# Bulk modulus, transverse speed of sound and elastic constant C44 of crystals that contain oxygen

For 15 crystals that contain oxygen, the table reports the bulk modulus, transverse speed of sound and elastic constant C44. These are calculated values: SevenNet was used with SevenNet-l3i5 throughout.

| crystal | bulk modulus (GPa) | transverse speed of sound (km/s) | C44 (GPa) |
|---|---|---|---|
| InCoO3 (cubic perovskite) | 259.05 | 2.86 | 61.4 |
| Zr4HfO10 (R-3m) | 235.75 | 3.74 | 140.7 |
| W2MoO9 (P-3m1) | 212.68 | 4.36 | 191.2 |
| Y2TiAlO6 (P4/mmm) | 203.80 | 3.80 | 60.2 |
| MgZnAl4O8 (F-43m) | 187.10 | 4.89 | 131.8 |
| ScZnAlO4 (R3m) | 174.69 | 3.98 | 63.9 |
| MgAl4SnO8 (F-43m) | 166.03 | 2.69 | 24.7 |
| Sr3Nb2SnO9 (P4/mmm) | 155.66 | 3.56 | 53.0 |
| Sr2TaFeO6 (P4/mmm) | 150.79 | 3.68 | 76.8 |
| MgGaInO4 (R3m) | 143.17 | 3.23 | 61.6 |
| In2CO (P3m1) | 94.43 | 2.41 | 41.5 |
| SnS2O6 (Pa-3) | 42.95 | 2.64 | 34.9 |
| Ba2CuO2F (R-3m) | 40.86 | 1.55 | 12.0 |
| BaSr5GaBiO2 (P4/mmm) | 28.61 | 1.78 | 14.9 |
| RbZn2BO3F2 (R32) | 26.69 | 2.19 | 8.6 |

- Of all crystals in the table, W2MoO9 has the highest elastic constant C44 (191.2 GPa) and RbZn2BO3F2 the lowest (8.6 GPa).
- Looking at the transverse speed of sound and the elastic constant C44 side by side, the two tend to rise together.
- Y2TiAlO6 and Sr2TaFeO6 go against this tendency. The transverse speed of sound of Y2TiAlO6 (3.80 km/s) is higher than that of Sr2TaFeO6 (3.68 km/s), yet its elastic constant C44 (60.2 GPa) is lower than the elastic constant C44 of Sr2TaFeO6 (76.8 GPa).